## Crystals of three elements: minimum direct gaps

For a first look at crystals of three elements, the table shows the minimum direct gaps of 9 of them, as calculated with G0W0@PBE in VASP. Before these calculations, the crystal structures had been relaxed with a different method, r2SCAN. Unlike the other columns, the mean atomic mass is not calculated from the crystal structure but from the formula alone.

| crystal | structure | mean atomic mass (u) | minimum direct gap (eV) |
|---|---|---|---|
| SrCd2As2 | P-3m1 | 92 | 0.613 |
| Al2SbAs | P-4m2 | 63 | 1.367 |
| Si4Ge3Sn | Pmm2 | 56 | 0.868 |
| HfTiO4 | P4/nbm | 48 | 4.778 |
| YAlN2 | P3m1 | 36 | 3.400 |
| TiGe3O8 | P2/m | 33 | 3.202 |
| SiGe3O8 | C2 | 31 | 6.734 |
| TiGeO4 | P6_3mc | 31 | 6.985 |
| GaBO3 | R-3c | 26 | 6.667 |

The largest minimum direct gap belongs to TiGeO4 (6.985 eV), and the smallest to SrCd2As2 (0.613 eV). Crystals with a higher mean atomic mass mostly have a smaller minimum direct gap. HfTiO4 and TiGe3O8 go against this. With 48 u, HfTiO4 has the higher mean atomic mass (for TiGe3O8 it is 33 u), but the minimum direct gap of HfTiO4, 4.778 eV, is larger than that of TiGe3O8, 3.202 eV. We can split the table into two groups: 5 crystals that contain oxygen, with a mean minimum direct gap of 5.673 eV, and the rest, with a mean of 1.562 eV.